Calculated band gap and density of crystals of space group I-42d

With PBE in GPAW, the band gap and density were calculated for 8 crystals of space group I-42d. The table collects the results.

| crystal | band gap (eV) | density (g/cm³) |
|---|---|---|
| CdSnAs2 | 0.000 | 5.404 |
| Cd2SiO4 | 1.626 | 5.261 |
| AlCuSe2 | 0.846 | 4.623 |
| LiCuH2 | 1.863 | 3.457 |
| SnS2 | 1.884 | 3.306 |
| GaAlP2 | 1.704 | 3.120 |
| GeS2 | 2.557 | 2.983 |
| SiS2 | 3.244 | 2.205 |

Across the table, a smaller band gap is mostly found in crystals whose density is higher. Not every pair follows this. Cd2SiO4 has a higher density than AlCuSe2, 5.261 g/cm³ against 4.623 g/cm³, yet its band gap is larger: 1.626 eV against 0.846 eV. At the top end of the band gap range stands SiS2 with 3.244 eV. The bottom end is CdSnAs2 with 0.000 eV.